# Ionisation energy and minimum direct gap of films with (11-20) faces

This page lists the ionisation energy and minimum direct gap of 9 films with (11-20) faces. I calculated all values with HSE06 in VASP. All structures come from an earlier relaxation with PBE.

| crystal | crystal structure | film | ionisation energy (eV) | minimum direct gap (eV) |
|---|---|---|---|---|
| AlN(11-20) | wurtzite | 7.8 Å | 6.487 | 3.89 |
| K4BeAsP(11-20) | R3m | 14.2 Å | 2.967 | 0.96 |
| Cu3AuSO(11-20) | R3m | 13.1 Å | 5.951 | 2.18 |
| AlInCdO4(11-20) | R3m | 8.4 Å | 6.829 | 2.54 |
| MgZnO2(11-20) | P3m1 | 9.9 Å | 6.918 | 3.67 |
| ZnBe3Te2S2(11-20) | R3m | 5.8 Å | 6.177 | 2.40 |
| Si3Sn(11-20) | R3m | 12.2 Å, H-capped | 4.897 | 1.50 |
| Al2GaSb3(11-20) | P3m1 | 8.8 Å | 5.196 | 1.78 |
| Zn2SeS(11-20) | P3m1 | 5.9 Å | 6.723 | 3.53 |

I see a general tendency for a larger minimum direct gap to go with a higher ionisation energy. One exception is AlN(11-20): its minimum direct gap is larger than that of AlInCdO4(11-20) (3.89 eV against 2.54 eV), yet its ionisation energy is lower (6.487 eV against 6.829 eV). Averaged over the 3 crystals that contain zinc, the ionisation energy is 6.606 eV, against 5.388 eV for the rest.